### Band gaps of crystals that contain zirconium

We calculated band gaps for 8 crystals that contain zirconium with SCAN, using GPAW, and put the results in the table below. Before any of this, the crystal structures were relaxed using PBEsol. The mean atomic mass follows directly from the chemical formula, so no calculation was needed for it.

```
crystal,band gap (eV),mean atomic mass (u)
ZrSiO4 (R-3m),2.03,31
ZrTiO4 (R-3m),2.02,34
ZrGeO4 (Cmmm),1.91,38
Zr2TiO6 (I4/mmm),1.87,36
ZrNiSn (half-Heusler),0.61,90
Zr2HfNbSe8 (Pmm2),0.00,90
ZrTi3Si8 (Pmm2),0.00,38
ZrVC2 (P4/mmm),0.00,42
```

Mean atomic mass and band gap mostly pull in opposite directions in this table. One exception is ZrNiSn against ZrTi3Si8: ZrNiSn has the higher mean atomic mass (90 u versus 38 u), but its band gap is larger, 0.61 eV versus 0.00 eV. Averaged over the 4 crystals that contain oxygen, band gap comes to 1.96 eV. For all the others it's 0.15 eV.